### Computed cohesive energy and bulk modulus of crystals that contain silicon

Below are the cohesive energy and bulk modulus of 6 crystals that contain silicon. These were computed, not measured. We used r2SCAN as run in the unnamed plane-wave code. The mean atomic mass came from the formula alone, not from the calculations.

| crystal | structure | cohesive energy (eV/atom) | mean atomic mass (u) | bulk modulus (GPa) |
|---|---|---|---|---|
| BSi | P6_3mc | 5.0 | 19.45 | 124 |
| ZrSiO | P4/nmm | 6.3 | 45.10 | 184 |
| LuSi | Cmcm | 5.3 | 101.53 | 101 |
| SiS2 | Ibam | 4.3 | 30.74 | 6 |
| Zr2Si | I4/mcm | 6.2 | 70.18 | 131 |
| Ge3Si | I4/mmm | 3.4 | 61.49 | 62 |

We saw a tendency in the table. Where the bulk modulus was higher, the cohesive energy was mostly higher too. BSi went against this. Its bulk modulus was higher than that of LuSi (124 GPa against 101 GPa). Yet its cohesive energy was lower: 5.0 eV/atom against 5.3 eV/atom. The highest cohesive energy belonged to ZrSiO. It came to 6.3 eV/atom. The lowest belonged to Ge3Si, at 3.4 eV/atom.